### A table of maximum gap near the Fermi level and maximum atomic spin moment for point defects in crystals that contain aluminium

We used GPAW with PBE+D3 to calculate the maximum gap near the Fermi level and maximum atomic spin moment of 9 point defects in crystals that contain aluminium, and the table summarizes what came out. Each structure was first relaxed with PBEsol, and these calculations started from the result.

```
crystal     crystal structure                                                                defect  max. gap near the Fermi level (eV)  max. spin moment of an atom (μB)
LuAl3O6                    R3                                            Hg-doped, cell of 40 atoms                                3.60                             0.125
AlGaO3                    R3c                                            Ge-doped, cell of 40 atoms                                2.99                             0.234
LiAlO2                   R-3m                                          Al vacancy, cell of 27 atoms                                6.31                             0.242
Al2Ga2SiO8               C2/m                                          Al vacancy, cell of 25 atoms                                3.46                             0.396
AlN                  wurtzite  C-doped, +0.75% biaxial strain in the (0001) plane, cell of 36 atoms                                3.35                             0.176
Al2Ga2GeO8                 Cm                            Ga vacancy (4-fold site), cell of 25 atoms                                2.75                             0.420
Al2O3                    R-3c                                          Al vacancy, cell of 39 atoms                                5.80                             0.258
AlInHgTe4                 I-4                                   Te-on-In antisite, cell of 35 atoms                                0.51                             0.154
Al3GaO6                    R3                            Al vacancy (site 3 of 3), cell of 39 atoms                                4.59                             0.247
```

Sorting the crystals by maximum gap near the Fermi level gives no clear ordering of the maximum atomic spin moment. The Ga vacancy in Al2Ga2GeO8 stands out with the largest maximum atomic spin moment, 0.420 μB, whereas the smallest value, 0.125 μB, is found for Hg-doped LuAl3O6. Averaged over the 4 crystals that contain gallium, the maximum atomic spin moment is 0.324 μB, whereas the remaining crystals average 0.191 μB.